Volume per atom and density for a set of crystals of space group Pn-3m

The volume per atom and density given here for 9 crystals of space group Pn-3m are calculated values (PBE, VASP 6.6.1). Mean atomic masses were computed from the formula of each crystal and are not results of the calculations.

| crystal | volume per atom (Å³) | mean atomic mass (u) | density (g/cm³) |
|---|---|---|---|
| Rb2V | 78.6 | 74 | 1.6 |
| Ba2Be | 56.5 | 95 | 2.8 |
| Y2Ga | 38.9 | 83 | 3.5 |
| HfSi2B2 | 17.4 | 51 | 4.9 |
| Bi3As2 | 34.5 | 155 | 7.5 |
| Nb2H | 13.7 | 62 | 7.6 |
| Pt2Te | 31.9 | 173 | 9.0 |
| Os2I | 29.8 | 169 | 9.4 |
| Os2N | 14.0 | 131 | 15.6 |

A larger volume per atom is mostly accompanied by a lower density in this table. Compared with HfSi2B2, Pt2Te has a larger volume per atom (31.9 Å³ against 17.4 Å³) and nevertheless a higher density (9.0 g/cm³ against 4.9 g/cm³). Pt2Te is the denser of the two although its volume per atom is larger, because its mean atomic mass is higher (173 u against 51 u for HfSi2B2). Os2I and Nb2H also depart from the trend. Os2I has the larger volume per atom (29.8 Å³ against 13.7 Å³) but the higher density (9.4 g/cm³ against 7.6 g/cm³). Although the volume per atom of Os2I exceeds that of Nb2H, its density is higher. This follows from the heavier atoms of Os2I, with a mean atomic mass of 169 u against 62 u. Among the listed crystals, the volume per atom is largest for Rb2V (78.6 Å³) and smallest for Nb2H (13.7 Å³).